Listed here are 9 crystals of space group Pm-3m with their mean nearest-neighbour distance, Young's modulus and longitudinal speed of sound. The values come from calculations with PET-OMat-S, run in UPET 0.3.1.

\begin{tabular}{lrrr}
\hline
crystal & mean nearest-neighbour distance (Å) & Young's modulus (GPa) & longitudinal speed of sound (km/s) \\
\hline
FeNi3O4 & 2.136 & 198.19 & 6.729 \\
Sc3InN & 2.422 & 197.65 & 6.639 \\
Sc4As3P & 2.724 & 131.12 & 5.889 \\
Ni3AgN & 2.068 & 170.36 & 5.519 \\
Al4TeS3 & 2.706 & 72.99 & 5.515 \\
ZnIr3N & 2.209 & 173.32 & 4.481 \\
CdIr3N & 2.247 & 177.02 & 4.417 \\
HgIr3N & 2.256 & 121.16 & 3.998 \\
Pb4Se3S & 3.083 & 60.73 & 3.170 \\
\hline
\end{tabular}

In most cases, a crystal whose Young's modulus is higher also has a higher longitudinal speed of sound. Against the trend, CdIr3N combines a higher Young's modulus than Sc4As3P (177.02 GPa versus 131.12 GPa) with a lower longitudinal speed of sound (4.417 km/s versus 5.889 km/s). The Young's modulus ranges from 60.73 GPa for Pb4Se3S to 198.19 GPa for FeNi3O4.